## Films that contain germanium: calculated ionisation energy, band gap and electron affinity

Below are ionisation energy, band gap and electron affinity of 17 films that contain germanium. They come from HSE06@PBE calculations run in GPAW 26.7.0. The geometries used here were relaxed with PBEsol first.

| crystal | crystal structure | film | ionisation energy (eV) | band gap (eV) | electron affinity (eV) |
|---|---|---|---|---|---|
| GeSe(11-20) | R3m | 21.5 Å | 4.76 | 0.7 | 4.1 |
| Ge3Sn3Te3SeS2(010) | Cm | 6.2 Å | 4.71 | 0.9 | 3.8 |
| GeSnTeSe(11-20) | R3m | 8.4 Å | 4.78 | 1.0 | 3.8 |
| Si2Ge2H(010) | – | 13 Å, H-capped, H at the surface | 4.67 | 1.0 | 3.6 |
| GePbSeS(100) | Pmn2_1 | 8.0 Å | 5.02 | 1.4 | 3.6 |
| SiGe(10-10) | wurtzite | 10.1 Å, H-capped | 4.75 | 1.5 | 3.3 |
| Si3Ge2Sn(010) | Imm2 | 6.0 Å, H-capped | 4.87 | 1.7 | 3.1 |
| Si4GeSn(010) | Imm2 | 6.0 Å, H-capped | 4.93 | 1.8 | 3.2 |
| Si2Ge(11-20) | P3m1 | 7.8 Å, H-capped | 5.03 | 1.9 | 3.2 |
| Ge5Te3S2(010) | Cm | 4.0 Å | 5.32 | 2.0 | 3.3 |
| InAgGe2O6(11-20) | R-3 | 5.2 Å | 6.97 | 2.5 | 4.5 |
| MgGeN2(100) | Pna2_1 | 11.0 Å | 5.75 | 2.6 | 3.1 |
| GeSnO4(010) | P2_1/c | 4.9 Å | 8.84 | 2.8 | 6.1 |
| GeS2(110) | I-42d | 13.8 Å | 7.41 | 3.1 | 4.3 |
| SiGeN2O(010) | Cc | 11.3 Å | 7.52 | 3.9 | 3.6 |
| Al2SiGeO7(010) | Cm | 7.9 Å | 8.77 | 4.7 | 4.0 |
| Si3GeO8(010) | Immm | 9.0 Å | 9.14 | 5.0 | 4.1 |

As a tendency, a larger band gap goes with a higher ionisation energy. Si2Ge2H(010) and GeSe(11-20) go against the tendency. The band gap is larger for Si2Ge2H(010), at 1.0 eV against 0.7 eV. Its ionisation energy is still lower, at 4.67 eV against 4.76 eV. For the band gap, GeSe(11-20) marks the low end of the table and Si3GeO8(010) the high end.